### Crystals of space group P2_1: densities of states near the Fermi level

The calculations cover 6 crystals of space group P2_1. They were run with LDA in VASP 6.6.1. The table collects the resulting densities of states near the Fermi level. The atomic positions and cells had already been relaxed with PBE. The column for mean atomic mass comes from the chemical formula alone.

<table>
<tr><th>crystal</th><th>mean atomic mass (u)</th><th>DOS within 0.2 eV of the Fermi level (states/eV per atom)</th></tr>
<tr><td>CoPtSiGe</td><td>88.68</td><td>0.40</td></tr>
<tr><td>InNi2Sb</td><td>88.49</td><td>0.47</td></tr>
<tr><td>CoPdSiGe</td><td>66.52</td><td>0.44</td></tr>
<tr><td>MnFeGe2</td><td>64.01</td><td>0.88</td></tr>
<tr><td>CoNiSiGe</td><td>54.59</td><td>0.47</td></tr>
<tr><td>Mn2SiGe</td><td>52.65</td><td>0.82</td></tr>
</table>

MnFeGe2 has the highest density of states near the Fermi level here, 0.88 states/eV per atom. CoPtSiGe has the lowest, 0.40 states/eV per atom. The density of states near the Fermi level and the mean atomic mass tend to move in opposite directions. A higher density of states near the Fermi level mostly comes with a lower mean atomic mass. InNi2Sb and CoPdSiGe do not fit the tendency. InNi2Sb has a higher density of states near the Fermi level (0.47 states/eV per atom, against 0.44 states/eV per atom for CoPdSiGe). Its mean atomic mass is higher all the same (88.49 u, against 66.52 u).